Collected here are 9 crystals that contain hafnium together with their band gap, formation energy, density and mean nearest-neighbour distance, as calculated in VASP 6.6.1 with r2SCAN+D3(BJ).

| crystal | structure | band gap (eV) | formation energy (eV/atom) | density (g/cm³) | mean nearest-neighbour distance (Å) |
|---|---|---|---|---|---|
| HfTiS4 | P2/m | 0.56 | -1.72 | 4.8 | 2.4523 |
| HfTiSe2S2 | Pm | 0.30 | -1.57 | 5.6 | 2.4944 |
| Zr2HfTe2Se2S2 | C2 | 0.42 | -1.48 | 5.7 | 2.6443 |
| Zr2HfTiSe8 | P2/m | 0.30 | -1.50 | 5.9 | 2.6254 |
| Hf2TiSe3S3 | Cm | 0.45 | -1.63 | 6.0 | 2.5226 |
| ZrHfSe4 | P2/m | 0.67 | -1.57 | 6.4 | 2.6672 |
| HfSnTe4 | P2/m | 0.00 | -0.53 | 6.9 | 2.8912 |
| Hf2TeSe3 | Cm | 0.21 | -1.41 | 7.5 | 2.6936 |
| HfPtTe2Se2 | P2/m | 0.00 | -0.78 | 8.2 | 2.6318 |

- Crystals with a higher formation energy tend to have a larger mean nearest-neighbour distance as well.
- HfPtTe2Se2 and ZrHfSe4 provide a counterexample. The formation energy of HfPtTe2Se2 is higher (-0.78 eV/atom against -1.57 eV/atom), but the mean nearest-neighbour distance of HfPtTe2Se2 is smaller (2.6318 Å against 2.6672 Å).
- Of the crystals in the table, HfSnTe4 has the largest mean nearest-neighbour distance, at 2.8912 Å, while HfTiS4 has the smallest, at 2.4523 Å.